The values of outward shift of the neighbours, defect formation energy, density of states near the Fermi level and maximum shift of a host atom below were calculated, not measured. They cover 15 point defects in crystals that contain titanium and were obtained with r2SCAN in VASP.

| crystal | crystal structure | defect | mean outward shift of neighbours (Å) | defect formation energy (eV) | DOS within 0.4 eV of the Fermi level (states/eV per atom) | max. shift of a host atom (Å) |
|---|---|---|---|---|---|---|
| Hf2Ti2CN3 | R3m | Ti vacancy (next to 3 C and 3 N), cell of 31 atoms | 0.092 | 5.35 | 0.28 | 0.118 |
| Ti2NbMoN4 | P-3m1 | Mo vacancy, cell of 31 atoms | 0.057 | 2.50 | 0.60 | 0.195 |
| HfTiCN | R3m | N-on-C antisite, cell of 28 atoms | 0.017 | -1.78 | 0.30 | 0.031 |
| Ti5CN4 | C2/m | Ti vacancy (next to 1 C and 5 N), cell of 29 atoms | 0.082 | 3.87 | 0.29 | 0.116 |
| ZrTiWSi6 | P2 | Si vacancy (next to 9 Si, 1 Ti, 1 W and 3 Zr), cell of 35 atoms | -0.007 | 2.23 | 0.34 | 0.129 |
| HfTi5N6 | P2/m | N vacancy (site 3 of 4), cell of 23 atoms | 0.056 | 3.19 | 0.40 | 0.086 |
| TiRuO4 | P-42_1m | Ti vacancy, cell of 23 atoms | 0.164 | 10.48 | 0.58 | 0.251 |
| TiMoN2 | Pmm2 | N vacancy (next to 4 Mo and 2 Ti), cell of 31 atoms | 0.016 | 4.07 | 0.26 | 0.041 |
| Ti3Al8Mo | Imm2 | Ti-on-Al antisite (site 1 of 8), cell of 24 atoms | 0.001 | 0.10 | 0.53 | 0.033 |
| TiTaWN3 | P3m1 | W-on-Ti antisite, cell of 24 atoms | -0.015 | 2.63 | 0.19 | 0.033 |
| TiVCN | P4/mmm | N vacancy, cell of 31 atoms | 0.094 | 2.73 | 0.54 | 0.120 |
| TiTaC2 | P4/mmm | Ti vacancy, cell of 31 atoms | 0.080 | 6.34 | 0.23 | 0.087 |
| TiAl3 | Cmmm | Al-on-Ti antisite, cell of 36 atoms | 0.008 | 1.55 | 0.50 | 0.088 |
| YTiGe | P4/nmm | Ti vacancy, cell of 23 atoms | -0.027 | 2.33 | 1.03 | 0.106 |
| TiTaC | P3m1 | Ti-on-Ta antisite, cell of 27 atoms | 0.000 | -0.05 | 0.71 | 0.023 |

Of all entries, the Ti vacancy in TiRuO4 has the largest outward shift of the neighbours (0.164 Å). The Ti vacancy in YTiGe has the smallest (-0.027 Å). Where the outward shift of the neighbours is larger, the defect formation energy is usually higher too. One exception involves the N-on-C antisite in HfTiCN and the W-on-Ti antisite in TiTaWN3. Of the two, the N-on-C antisite in HfTiCN has the larger outward shift of the neighbours, 0.017 Å to -0.015 Å. Its defect formation energy, at -1.78 eV, is lower than the 2.63 eV of the W-on-Ti antisite in TiTaWN3. The Mo vacancy in Ti2NbMoN4 and the N vacancy in TiMoN2 are another exception. The Mo vacancy in Ti2NbMoN4 has the larger outward shift of the neighbours, at 0.057 Å against 0.016 Å. Yet its defect formation energy is lower, at 2.50 eV against 4.07 eV. The defect energies refer to the pure elements as the source and sink of atoms. The defects carry no charge.